Table of calculated volumes per atom for crystals that contain bromine

Calculations with UPET 0.3.1 at the PET-OMAD-S level yielded the volumes per atom reported below for 14 crystals that contain bromine. Unlike the other columns, the mean atomic mass was obtained from the formula rather than from the calculations.

| crystal | volume per atom (Å³) | mean atomic mass (u) |
|---|---|---|
| Ca4IBr7 (Cm) | 32.796 | 70.55 |
| BaBiBrO2 (I4mm) | 22.026 | 91.64 |
| Ba2CuBrO2 (R-3m) | 25.514 | 75.02 |
| Cu2BrCl (Pmc2_1) | 20.079 | 60.61 |
| In2PBr (Pmn2_1) | 26.403 | 85.13 |
| Cs6BrCl5 (Cmmm) | 34.303 | 87.88 |
| Ag5Br2Cl3 (Immm) | 21.246 | 80.55 |
| K2PbPBr (Cmmm) | 34.255 | 79.25 |
| CaBr2 (fluorite) | 29.100 | 66.63 |
| LiBr (NiAs type) | 19.734 | 43.42 |
| CsKAgBiI2Br4 (I-4m2) | 37.114 | 106.23 |
| Cs2Pb2Br3Cl3 (P4mm) | 38.365 | 102.63 |
| BaBr2 (P-62m) | 32.736 | 99.05 |
| Ca2BrN (R-3m) | 19.772 | 43.52 |

A larger volume per atom is mostly found in crystals whose mean atomic mass is also higher. This trend does not hold for every pair, however. Of BaBiBrO2 and Ca4IBr7, BaBiBrO2 has the higher mean atomic mass (91.64 u against 70.55 u), yet its volume per atom (22.026 Å³) is smaller than that of Ca4IBr7 (32.796 Å³). The mean atomic mass of Ag5Br2Cl3 (80.55 u) is close to that of K2PbPBr (79.25 u), yet the two differ markedly in volume per atom, with 21.246 Å³ against 34.255 Å³.